# Volume per atom and density across a set of crystals of space group I4/mmm that contain nitrogen

Using PBE in VASP 6.6.1, volume per atom and density were calculated for 16 crystals of space group I4/mmm that contain nitrogen, and the table gives the results. The mean atomic mass is not a result of the calculations but follows directly from the formula.

| crystal | volume per atom (Å³) | density (g/cm³) | mean atomic mass (u) |
|---|---|---|---|
| BiTe2N | 25.0 | 7.9 | 120 |
| ZnPb2N2 | 19.3 | 8.7 | 102 |
| Zn2Sn5N | 23.9 | 6.4 | 92 |
| GaIn3Sb2N2 | 20.5 | 7.0 | 86 |
| Cd3N2 | 18.1 | 6.7 | 73 |
| ZrTa2N4 | 11.6 | 10.4 | 73 |
| ZnSn2N2 | 17.3 | 6.3 | 66 |
| MgSn2N2 | 28.0 | 3.4 | 58 |
| Zr2MnN2 | 12.4 | 7.1 | 53 |
| Be2HgN2 | 10.1 | 8.1 | 49 |
| ZnGe2N2 | 17.2 | 4.6 | 48 |
| Zr2AlN3 | 11.2 | 6.2 | 42 |
| Li3Ge4N | 16.2 | 4.2 | 41 |
| Al2RuCN2 | 11.2 | 4.8 | 33 |
| Mg5SiN2 | 17.5 | 2.1 | 22 |
| AlN | 8.4 | 4.0 | 20 |

Crystals with a higher mean atomic mass mostly have a larger volume per atom as well, though not without exceptions. ZrTa2N4 runs against this: its mean atomic mass is higher than that of Mg5SiN2 (73 u against 22 u), yet its volume per atom, 11.6 Å³, is smaller than the 17.5 Å³ of Mg5SiN2. Likewise, ZnPb2N2 has a higher mean atomic mass than MgSn2N2 (102 u vs. 58 u), and still the volume per atom of ZnPb2N2, 19.3 Å³, is smaller than that of MgSn2N2, 28.0 Å³. The volume per atom is largest for MgSn2N2 (28.0 Å³) and smallest for AlN (8.4 Å³).